The table below gives work function and net spin moment per atom for 13 films with (110) faces that contain cobalt. All values were obtained from PBE calculations carried out in GPAW. The geometries were taken from a preceding relaxation with PBEsol.

| crystal | crystal structure | film | work function (eV) | net moment per atom (μB) |
|---|---|---|---|---|
| FeCo3(110) | Pmmm | 4.0 Å | 3.485 | 1.9 |
| FeCoB(110) | Fmmm | 3.6 Å | 4.043 | 1.1 |
| FeCo(110) | CsCl type | 9.9 Å | 4.112 | 2.2 |
| InFeCo2(110) | Heusler | 6.2 Å | 4.361 | 1.3 |
| Co(110) | – | 9 Å, Co at the surface | 4.472 | 1.7 |
| MnCo2Ge(110) | Heusler | 4.0 Å | 4.494 | 1.1 |
| MnFe2Co(110) | P4/mmm | 3.9 Å | 4.548 | 2.5 |
| CoCuAg2(110) | P4mm | 3.8 Å | 4.548 | 0.4 |
| Co3Ni2Si10(110) | – | 10 Å, Ni at the surface | 4.724 | 0.0 |
| CoSi(110) | CsCl type | 11.7 Å | 4.835 | 0.2 |
| Fe3Co(110) | P4/mmm | 7.9 Å | 4.846 | 2.4 |
| CoPt(110) | P4/mmm | 9.4 Å | 5.082 | 1.2 |
| Fe3Co5Pt2(110) | – | 10 Å, Pt at the surface | 5.416 | 1.7 |

The net spin moment per atom ranges from 0.0 μB for Co3Ni2Si10(110) to 2.5 μB for MnFe2Co(110). Sorting the crystals by net spin moment per atom does not bring any clear order into their work functions.